The table below lists the effective hole mass and density of 8 crystals of three elements, as calculated with PBEsol in VASP.

| crystal | hole mass (mₑ) | density (g/cm³) |
|---|---|---|
| Ca3PN (Pm-3m) | 0.230 | 2.69 |
| AlBAs2 (I2_12_12_1) | 0.293 | 4.36 |
| Pb6TeS5 (P3m1) | 0.317 | 6.39 |
| ScAgS2 (R3m) | 0.421 | 4.49 |
| AlB4N5 (R3m) | 0.982 | 3.45 |
| Ti3SnSe8 (P-4) | 1.230 | 4.50 |
| CsLaO2 (P6_3/mmc) | 1.512 | 6.15 |
| Na2TeO3 (P321) | 3.986 | 3.99 |

The effective hole mass and the density did not appear to be related in any clear way for these crystals. The highest density in the table was that of Pb6TeS5 (6.39 g/cm³), and the lowest was that of Ca3PN (2.69 g/cm³).